## Calculated defect formation energy and density of states near the Fermi level of point defects in crystals that contain gold

Calculations with PBEsol, carried out in GPAW 26.7.0, give the defect formation energy and density of states near the Fermi level of the 13 point defects in crystals that contain gold listed below.

```
crystal   crystal structure                                                               defect  defect formation energy (eV)  DOS within 0.4 eV of the Fermi level (states/eV per atom)
YAu               CsCl type                                          Y vacancy, cell of 31 atoms                          0.39                                                      0.661
MnAu              CsCl type                                         Mn vacancy, cell of 31 atoms                          0.78                                                      0.593
InAuSb2                P3m1                                  Sb-on-In antisite, cell of 36 atoms                         −0.17                                                      0.498
YAgAu4                F-43m                                         Ag vacancy, cell of 23 atoms                          0.73                                                      0.448
LuInAu2             Heusler                                         Lu vacancy, cell of 31 atoms                          2.97                                                      0.396
Li2Mg3Au              P-3m1                   Li-on-Mg antisite (14-fold site), cell of 36 atoms                          0.19                                                      0.357
SrAu5                P6/mmm                           Au vacancy (6-fold site), cell of 35 atoms                          0.58                                                      0.345
In2Au          antifluorite                                    Au interstitial, cell of 25 atoms                          1.51                                                      0.312
InAu3                  Pmmn                           Au vacancy (site 1 of 2), cell of 31 atoms                          0.39                                                      0.309
CuAuSn               I4/mmm                                  Au-on-Cu antisite, cell of 30 atoms                          0.16                                                      0.294
MgAu              CsCl type                                  Mg-on-Au antisite, cell of 32 atoms                          2.23                                                      0.286
ZnAu              CsCl type                                         Zn vacancy, cell of 31 atoms                          0.22                                                      0.246
MgAuSb                I-4m2  Mg vacancy, −2% biaxial strain in the (001) plane, cell of 23 atoms                          0.81                                                      0.176
```

No clear relation between density of states near the Fermi level and defect formation energy appears in this table. At one end of the range lies the Lu vacancy in LuInAu2, with a defect formation energy of 2.97 eV. At the other lies the Sb-on-In antisite in InAuSb2, with −0.17 eV. Here the defects carry no charge, and their energies are taken with the pure elements as the source and sink of atoms.